## Films with (001) faces: minimum direct gap and electron affinity

The values in this table are minimum direct gap and electron affinity for 14 films with (001) faces, calculated in Quantum ESPRESSO at the HSE06 level. The atomic positions and cell shapes were taken from a prior r2SCAN relaxation.

| crystal | crystal structure | film | minimum direct gap (eV) | electron affinity (eV) |
|---|---|---|---|---|
| MgNb2S4(001) | Pnnm | 8.4 Å | 0.56 | 4.0 |
| La3SiI5(001) | P-1 | 9.1 Å | 1.05 | 3.2 |
| BaO(001) | rock salt | 8.4 Å | 3.04 | 0.9 |
| ZrTiO4(001) | P2_1 | 15.3 Å | 3.42 | 1.3 |
| SrS(001) | rock salt | 17.9 Å | 3.50 | 1.7 |
| CdCl2(001) | Pnnm | 5.8 Å | 3.85 | 4.5 |
| TiO2(001) | Pbcn | 4.9 Å | 3.99 | 4.0 |
| CsAgCl2(001) | Cmcm | 11.1 Å | 4.13 | 2.3 |
| NaHS(001) | P2_1/m | 11.6 Å | 4.35 | 1.6 |
| SiO2(001) | rutile | 6.7 Å | 4.36 | 3.7 |
| LiScO2(001) | P4_12_12 | 6.6 Å | 4.51 | 1.4 |
| CaMoO4(001) | I4_1/a | 11.3 Å | 4.79 | 3.7 |
| CaCl2(001) | Pnnm | 6.2 Å | 5.98 | 1.5 |
| CaSO4(001) | Cmcm | 14.0 Å | 7.85 | 1.1 |

Comparing the electron affinity with the minimum direct gap across the table, no obvious trend shows up.